## Crystals of three elements: band gap and formation energy

Using revPBE in ABINIT, we obtained the band gap and formation energy of 10 crystals of three elements. The table shows them.

```json
[
  {"crystal": "MgSnN2", "structure": "P3m1", "band gap (eV)": 0.0, "formation energy (eV/atom)": -0.1045},
  {"crystal": "Al2PN", "structure": "R3m", "band gap (eV)": 0.0, "formation energy (eV/atom)": -0.6067},
  {"crystal": "ZnGeN2", "structure": "R3m", "band gap (eV)": 0.0, "formation energy (eV/atom)": 0.1036},
  {"crystal": "ZrMoH", "structure": "Amm2", "band gap (eV)": 0.0, "formation energy (eV/atom)": -0.0448},
  {"crystal": "CaPbSe2", "structure": "P4/mmm", "band gap (eV)": 0.9, "formation energy (eV/atom)": -1.2449},
  {"crystal": "CaTiO3", "structure": "cubic perovskite", "band gap (eV)": 1.9, "formation energy (eV/atom)": -2.9160},
  {"crystal": "AlGaAu", "structure": "half-Heusler", "band gap (eV)": 0.0, "formation energy (eV/atom)": -0.3180},
  {"crystal": "CaPbTe2", "structure": "P4/mmm", "band gap (eV)": 1.1, "formation energy (eV/atom)": -1.0329},
  {"crystal": "AlB3N4", "structure": "P-43m", "band gap (eV)": 3.7, "formation energy (eV/atom)": -0.8210},
  {"crystal": "TiGeO3", "structure": "cubic perovskite", "band gap (eV)": 2.1, "formation energy (eV/atom)": -1.8439}
]
```

A trend links the two properties. When the formation energy is higher, the band gap is usually smaller. Compare AlB3N4 with CaPbSe2. The formation energy of AlB3N4 is higher, at −0.8210 eV/atom against −1.2449 eV/atom. But its band gap is larger, at 3.7 eV against 0.9 eV.